Here 12 crystals of two elements are listed with band gap, density and mean nearest-neighbour distance. These values were calculated in CP2K with PBE+D3.

| crystal | band gap (eV) | density (g/cm³) | mean nearest-neighbour distance (Å) |
|---|---|---|---|
| SiO2 (P3_121) | 6.3 | 2.66 | 1.6264 |
| SeO2 (Pmc2_1) | 3.4 | 4.00 | 1.7107 |
| SiO2 (fluorite) | 1.8 | 4.17 | 1.9800 |
| LiZn (R-3m) | 0.0 | 4.32 | 2.6756 |
| SiSn (zinc blende) | 0.5 | 4.36 | 2.6290 |
| SiSn (R-3m) | 0.3 | 4.39 | 2.4907 |
| CaGa2 (P6/mmm) | 0.0 | 4.47 | 2.7527 |
| GaN (wurtzite) | 1.7 | 5.93 | 1.9655 |
| ZnO (rock salt) | 0.8 | 6.73 | 2.1575 |
| Sn2Sb (P2) | 0.0 | 6.88 | 3.1034 |
| Ag2Se (I4/mmm) | 0.0 | 7.55 | 2.7618 |
| InAg (WC type) | 0.0 | 9.01 | 2.9555 |

A larger band gap mostly goes with a smaller mean nearest-neighbour distance. This is a tendency, not a strict rule. The tendency fails for SiO2 (fluorite) and GaN. The band gap is 1.8 eV for SiO2 (fluorite) and 1.7 eV for GaN. The mean nearest-neighbour distance is 1.9800 Å for SiO2 (fluorite) and 1.9655 Å for GaN, so that of SiO2 (fluorite) is larger. Crystals that contain oxygen number 4. Their band gap averages 3.1 eV. The rest average 0.3 eV.

The band gaps here come from PBE+D3. Such values are usually smaller than measured ones.